## Results for crystals of four elements: degree of spin polarisation near the Fermi level and maximum atomic spin moment

For 12 crystals of four elements, the degree of spin polarisation near the Fermi level and maximum atomic spin moment come from calculations with RPBE in SIESTA. The table collects them. Before these calculations, the structures had been relaxed with PBE.

| crystal | structure | degree of spin polarisation (%) | max. spin moment of an atom (μB) |
|---|---|---|---|
| Sc2FeNiO6 | R3 | 99.8 | 3.203 |
| Mn2In2N3Cl3 | P-6m2 | 65.2 | 4.042 |
| La2AlRuO6 | C2/m | 94.4 | 0.711 |
| FeNiSi2O6 | R-3 | 100.0 | 3.769 |
| CrCuAsI | R3m | 99.7 | 3.217 |
| ZrTi3VN5 | I4mm | 15.6 | 1.045 |
| Ga2Fe3Co3Rh2 | P4mm | 34.4 | 3.084 |
| Mn2CuAuAs2 | P-4m2 | 4.3 | 3.693 |
| La2Mn2N3Cl3 | P-6m2 | 6.2 | 4.372 |
| Ga2Fe3Co3Ir2 | P4mm | 29.2 | 3.044 |
| ZrTi3CrN5 | I4mm | 7.3 | 2.604 |
| Fe2CuAuAs2 | P-4m2 | 53.8 | 2.545 |

The degree of spin polarisation near the Fermi level ranges from 4.3 % for Mn2CuAuAs2 to 100.0 % for FeNiSi2O6. In this table, the degree of spin polarisation near the Fermi level and the maximum atomic spin moment show no clear relation. The 3 crystals that contain oxygen have a mean degree of spin polarisation near the Fermi level of 98.1 %. The others have a mean of 35.1 %.